Crystals that contain aluminium: band gaps

Calculated values of the band gaps follow for 11 crystals that contain aluminium. The method is WC, and the program is SIESTA. Before these calculations, the structures were relaxed with PBE. The mean atomic mass requires no calculation beyond the formula.

```
crystal,structure,mean atomic mass (u),band gap (eV)
Ti3Ta3Al2C4,P-3m1,65.70,0.0
AlCo,P2/m,42.96,0.0
AlCuPt,Imm2,95.20,0.0
AlIn3N4,C2/m,53.43,0.4
Al2GaInP4,P-42m,45.30,1.4
Al2Ga3P5,I-4m2,41.80,1.4
AlGa2P3,P3m1,43.23,1.5
YAlGaN3,P2_1,37.94,2.4
Al2GaInO6,R3,33.45,2.9
Al3InO6,R3,29.18,3.4
ScAl3O6,R3,22.19,5.0
```

The 3 crystals that contain oxygen have a mean band gap of 3.8 eV. The others have a mean of 0.9 eV. The mean atomic mass tends to fall as the band gap rises. An exception: AlIn3N4, with a larger band gap than AlCo (0.4 eV against 0.0 eV), has a mean atomic mass of 53.43 u, which is higher than the 42.96 u of AlCo.